Calculated mean nearest-neighbour distance, maximum zone-centre phonon frequency without LO shift and static permittivity of crystals that contain aluminium

I calculated the mean nearest-neighbour distance, maximum zone-centre phonon frequency without LO shift and static permittivity of 6 crystals that contain aluminium with r2SCAN+D3(BJ)-ATM, running the unnamed code, and set out the values in the table below.

```
crystal    structure  mean nearest-neighbour distance (Å)  max. phonon at Γ, no LO shift (cm⁻¹)  static relative permittivity
AlP      zinc blende                                2.365                                 444.5                           9.4
AlAgS2      P6_3/mmc                                2.364                                 500.4                           9.4
AlAgO2      P6_3/mmc                                1.961                                 813.0                          10.0
LaAlO3          R-3c                                2.023                                 775.0                          26.2
AlN        rock salt                                2.014                                 476.0                          17.4
AlAgSe2     P6_3/mmc                                2.483                                 397.9                           9.9
```

The largest mean nearest-neighbour distance in the table belongs to AlAgSe2 and the smallest to AlAgO2. I find that mean nearest-neighbour distance and maximum zone-centre phonon frequency without LO shift tend to move in opposite directions: where the mean nearest-neighbour distance is larger, the maximum zone-centre phonon frequency without LO shift is usually lower. A counterexample: AlAgS2 (mean nearest-neighbour distance 2.364 Å, maximum zone-centre phonon frequency without LO shift 500.4 cm⁻¹) and AlN (mean nearest-neighbour distance 2.014 Å, maximum zone-centre phonon frequency without LO shift 476.0 cm⁻¹). The mean nearest-neighbour distance of AlAgS2 is larger, yet its maximum zone-centre phonon frequency without LO shift is higher. Going down the group in the series AlAgO2 1.961 Å, AlAgS2 2.364 Å, AlAgSe2 2.483 Å, I find that the mean nearest-neighbour distance increases at every step.